# Table of formation energy and net spin moment per atom for crystals that contain oxygen

We consider 15 crystals that contain oxygen. Their formation energy and net spin moment per atom were computed in CP2K 2026.2 at the LDA level and are listed below. Unlike the other columns, the mean atomic mass requires no calculation. The formula determines it.

| crystal | formation energy (eV/atom) | net moment per atom (μB) | mean atomic mass (u) |
|---|---|---|---|
| AlInCu2Sn2O8 (C2/m) | -1.6057 | 0.00 | 45.3 |
| Ti2MnO4 (F-43m) | -2.8151 | 0.10 | 30.7 |
| Na4CuO3 (Cc) | -1.2322 | 0.12 | 25.4 |
| Mg4CdNiO6 (P2/m) | -2.1612 | 0.17 | 30.4 |
| VCdO3 (Cmmm) | -1.6946 | 0.19 | 42.3 |
| NiAs2O6 (P-31m) | -1.2512 | 0.22 | 33.8 |
| V2O3 (R-3c) | -2.6430 | 0.40 | 30.0 |
| CrAsO4 (Cmcm) | -1.6493 | 0.50 | 31.8 |
| Cr3SnO8 (C2/m) | -2.1025 | 0.50 | 33.6 |
| ScFeBi2O6 (R3) | -1.9579 | 0.50 | 61.5 |
| AlFeO3 (R3c) | -2.3656 | 1.00 | 26.2 |
| TiMnO3 (R3c) | -2.6935 | 1.00 | 30.2 |
| Cr4S3Br4O (Pmm2) | -1.0437 | 1.00 | 53.3 |
| Cr4S3I4O (Pmm2) | -0.8655 | 1.00 | 69.0 |
| ZnFeO2 (P4/mmm) | -1.2654 | 1.01 | 38.3 |

- The net spin moment per atom spans a range from 0.00 μB for AlInCu2Sn2O8 to 1.01 μB for ZnFeO2.
- In this table, the net spin moment per atom and the mean atomic mass show no clear relation.
- The mean net spin moment per atom is 0.84 μB among the 3 crystals that contain iron. It is 0.43 μB among all other entries.
- The crystals Cr4S3I4O and ZnFeO2 have almost equal net spin moment per atom (1.00 μB and 1.01 μB). Yet their mean atomic mass is clearly different (69.0 u and 38.3 u).